Here you will find 9 films that contain oxygen with their minimum direct gap and electron affinity, each value calculated using PBEsol+D3(BJ) as implemented in VASP. The geometries used here come from an earlier relaxation with PBEsol, not with the method that produced the tabulated values.

| crystal | crystal structure | film | minimum direct gap (eV) | electron affinity (eV) |
|---|---|---|---|---|
| SiO2(110) | C222_1 | 4.4 Å | 5.455 | 2.95 |
| Ga2O3(100) | C2/m | 17.9 Å | 2.192 | 4.89 |
| SnO2(0001) | P3_121 | 12.5 Å | 1.524 | 5.79 |
| LaBiTeO2(101) | – | 8 Å, La at the surface | 1.369 | 1.20 |
| Bi2TeO2(101) | – | 8 Å, Bi at the surface | 1.127 | 3.19 |
| Mg3Zn2O5(001) | Immm | 7.5 Å | 0.907 | 3.19 |
| InCu3O2(0001) | R-3m | 6.5 Å | 0.890 | 3.89 |
| Ba2SnPbO6(100) | – | 9 Å, O at the surface | 0.612 | 5.46 |
| Cu2O(111) | Pn-3m | 7.3 Å | 0.602 | 4.29 |

There is no clear trend linking the electron affinity to the minimum direct gap in this set. At 5.455 eV, SiO2(110) tops the table in minimum direct gap, while Cu2O(111) sits at the bottom with 0.602 eV.